A table of calculated band gap and volume per atom for crystals of four elements

For 13 crystals of four elements, the band gap and volume per atom were computed at the r2SCAN level with VASP. The values are given in the table.

| crystal | structure | band gap (eV) | volume per atom (Å³) |
|---|---|---|---|
| GeBi2Te3Se | Imm2 | 0.17 | 33.4 |
| AlIn6As5P2 | Cm | 0.62 | 26.8 |
| Zn2Sn2Sb3P | C2 | 0.25 | 29.1 |
| HfTiTaN3 | P-3m1 | 0.00 | 10.6 |
| Al3InAs2N2 | P-4m2 | 0.53 | 16.4 |
| MgHf2IN3 | P4/mmm | 0.00 | 14.9 |
| Ca8MgCdSe10 | P3m1 | 1.65 | 30.9 |
| TaVAl2O8 | P2 | 1.98 | 9.6 |
| SiGeSnO6 | Cc | 3.44 | 12.7 |
| RbScTiO4 | I4mm | 2.43 | 15.2 |
| Si4Ge4SnC | R3m | 0.00 | 20.5 |
| Sn2Te2SeS | Pm | 0.00 | 30.0 |
| Sn4TeSeS2 | P2/m | 0.00 | 26.9 |

A mean band gap of 2.62 eV was found for the 3 crystals that contain oxygen, and one of 0.32 eV for the rest. The values gave no indication of a clear link between the band gap and the volume per atom.